### Calculated values for crystals of the CsCl type that contain gold, density of states near the Fermi level, density and mean nearest-neighbour distance

Using SCAN in GPAW 26.7.0, we computed the density of states near the Fermi level, density and mean nearest-neighbour distance of 7 crystals of the CsCl type that contain gold. The table summarizes what came out. The mean atomic mass in the table is not a calculated result. It follows directly from the formula.

| crystal | DOS within 0.2 eV of the Fermi level (states/eV per atom) | density (g/cm³) | mean atomic mass (u) | mean nearest-neighbour distance (Å) |
|---|---|---|---|---|
| LiAu | 0.220 | 11.63 | 102 | 2.66 |
| ZnAu | 0.221 | 14.18 | 131 | 2.71 |
| CdAu | 0.241 | 13.87 | 155 | 2.89 |
| MgAu | 0.264 | 10.76 | 111 | 2.81 |
| LuAu | 0.429 | 14.83 | 186 | 3.00 |
| YAu | 0.503 | 10.51 | 143 | 3.08 |
| TiAu | 0.674 | 11.97 | 122 | 2.80 |

The largest mean nearest-neighbour distance in the table belongs to YAu, and the smallest mean nearest-neighbour distance belongs to LiAu. The table shows a positive tendency between mean nearest-neighbour distance and mean atomic mass. A larger mean nearest-neighbour distance mostly comes with a higher mean atomic mass. A counterexample: MgAu (mean nearest-neighbour distance 2.81 Å, mean atomic mass 111 u) and ZnAu (mean nearest-neighbour distance 2.71 Å, mean atomic mass 131 u). The mean nearest-neighbour distance of MgAu is larger, yet its mean atomic mass is lower.